### Reading a table of formation energy, transverse speed of sound, bulk modulus and lattice parameter a for crystals with the rock-salt structure

Each row of the table is one of 11 crystals with the rock-salt structure, and the columns give the formation energy, transverse speed of sound, bulk modulus and lattice parameter a. These values were obtained by calculation with PBEsol in CP2K.

```
crystal  formation energy (eV/atom)  transverse speed of sound (km/s)  bulk modulus (GPa)  a (Å)
MgO                           -2.75                              6.01              150.57  4.252
InC                            1.49                              2.87              139.93  4.794
GaN                           -0.15                              4.57              225.54  4.245
VN                            -1.25                              5.21              342.94  4.085
GeTe                          -0.13                              2.66               53.28  5.993
PbTe                          -0.49                              1.82               42.67  6.531
PbSe                          -0.55                              1.91               50.98  6.182
InN                            0.14                              3.51              174.49  4.679
LaSe                          -1.98                              2.19               77.74  6.056
LaS                           -2.24                              2.64               91.18  5.834
LaN                           -1.40                              3.25              129.27  5.282
```

For transverse speed of sound, the table runs from 1.82 km/s for PbTe up to 6.01 km/s for MgO. In this table, lattice parameter a and transverse speed of sound tend to pull against each other, with a larger lattice parameter a in most cases pairing with a lower transverse speed of sound. The trend breaks for MgO and GaN: MgO has a larger lattice parameter a (4.252 Å, against 4.245 Å for GaN), but the transverse speed of sound of MgO is higher, at 6.01 km/s against 4.57 km/s. Group the crystals by whether they contain nitrogen. The 4 that do have a mean transverse speed of sound of 4.13 km/s, the others one of 2.87 km/s.